A table of density and mean nearest-neighbour distance for crystals of space group R-3m

For 17 crystals of space group R-3m, the table gives the density and mean nearest-neighbour distance. These are calculated values, obtained with PBEsol in Quantum ESPRESSO.

| crystal | density (g/cm³) | mean nearest-neighbour distance (Å) |
|---|---|---|
| TiTa2B6 | 9.9 | 1.97 |
| NaAlO2 | 3.6 | 2.04 |
| ZrTiO4 | 5.6 | 2.09 |
| AuSbO2 | 8.5 | 2.09 |
| SrHgO2 | 6.7 | 2.10 |
| MgTiN2 | 4.3 | 2.10 |
| MgS2 | 2.4 | 2.26 |
| CoIrSi4 | 7.3 | 2.33 |
| InCuBr4 | 5.2 | 2.36 |
| Fe2CoNi2 | 8.9 | 2.46 |
| KPt2Se3 | 7.4 | 2.59 |
| YScAl2As4 | 5.1 | 2.67 |
| PdRu | 12.4 | 2.69 |
| PtRh | 17.3 | 2.72 |
| Pb2SeS | 8.1 | 2.98 |
| K2Pb3Bi | 7.3 | 3.47 |
| Na | 1.0 | 3.59 |

Of all the crystals listed, PtRh has the highest density (17.3 g/cm³) and Na the lowest (1.0 g/cm³). We see no clear trend linking the mean nearest-neighbour distance to the density in this set.